# Calculated values: effective electron mass, band gap and mean nearest-neighbour distance of crystals of space group R3m that contain chlorine

The table below lists the effective electron mass, band gap and mean nearest-neighbour distance of 9 crystals of space group R3m that contain chlorine, calculated with PBE in VASP.

| crystal | electron mass (mₑ) | band gap (eV) | mean nearest-neighbour distance (Å) |
|---|---|---|---|
| CrCuAsCl | 0.900 | 0.61 | 2.3846 |
| BaYbPCl | 0.485 | 1.30 | 3.0002 |
| CsTlPtBr3Cl3 | 0.748 | 1.60 | 2.6684 |
| Li3Ag2BrCl4 | 0.535 | 1.88 | 2.4465 |
| CsNaICl | 0.368 | 3.51 | 3.2471 |
| CsLiICl | 0.395 | 3.66 | 3.1016 |
| CsKICl | 0.392 | 3.79 | 3.4468 |
| CsRbICl | 0.388 | 3.80 | 3.5458 |
| NaLiBrCl | 0.388 | 4.49 | 2.7433 |

Values of the effective electron mass extend from 0.900 mₑ in the case of CrCuAsCl to 0.368 mₑ in the case of CsNaICl. In most cases, a crystal with a larger band gap than another has the smaller effective electron mass of the two. The tendency does not hold for CsKICl and CsNaICl: CsKICl has the larger band gap of the two, 3.79 eV against 3.51 eV, but its effective electron mass, 0.392 mₑ, is larger than that of CsNaICl, 0.368 mₑ.